This memo covers 8 crystals of space group R3m that contain nitrogen. Their densities of states near the Fermi level come from PBE calculations run in Quantum ESPRESSO 7.5 and are given in the table that follows. Note for newcomers: the mean atomic mass column comes from the chemical formula, not from the calculations.

```
crystal      DOS within 0.2 eV of the Fermi level (states/eV per atom)  mean atomic mass (u)
ZrVCN                                                             0.46                 42.05
ZrNbCN                                                            0.35                 52.54
ZrTaCN                                                            0.31                 74.55
GaIn4As3N2                                                        0.15                 78.18
In4As2PN                                                          0.10                 81.76
Ga4As3N                                                           0.08                 64.71
AlIn4P2N3                                                         0.07                 59.02
Al3Ga2As3N2                                                       0.07                 47.32
```

A clean group trend appears in ZrVCN 0.46 states/eV per atom, ZrNbCN 0.35 states/eV per atom, ZrTaCN 0.31 states/eV per atom: as one element moves down its group, the density of states near the Fermi level falls step by step. Comparing the density of states near the Fermi level column with the mean atomic mass column, we find no clear pattern between the two.